Crystals of space group P4/mmm that contain silver, calculated density of states near the Fermi level, formation energy and volume per atom

For 9 crystals of space group P4/mmm that contain silver, density of states near the Fermi level, formation energy and volume per atom were calculated with LDA using GPAW. The results are tabulated below.

```
crystal	DOS within 0.2 eV of the Fermi level (states/eV per atom)	formation energy (eV/atom)	volume per atom (Å³)
Al4Ni2AgRh	0.42	-0.58	12.8
Al4Ni2AgIr	0.42	-0.54	12.9
Al3Ni2Ag	0.31	-0.51	12.7
Al3Co2Ag	0.50	-0.48	12.5
Al4Ni2CuAg	0.22	-0.39	12.6
AgSe3	0.42	0.10	20.7
Ti2TaAg3	0.99	0.10	15.9
NiCu2Ag	0.49	0.12	12.0
NbAg2Rh	1.00	0.15	15.6
```

AgSe3 has the largest volume per atom in the table, 20.7 Å³. The smallest volume per atom, 12.0 Å³, belongs to NiCu2Ag. The density of states near the Fermi level and the volume per atom show no clear relation in this table. Of the crystals listed, 5 contain nickel. Their mean volume per atom is 12.6 Å³, compared with 16.2 Å³ for the others.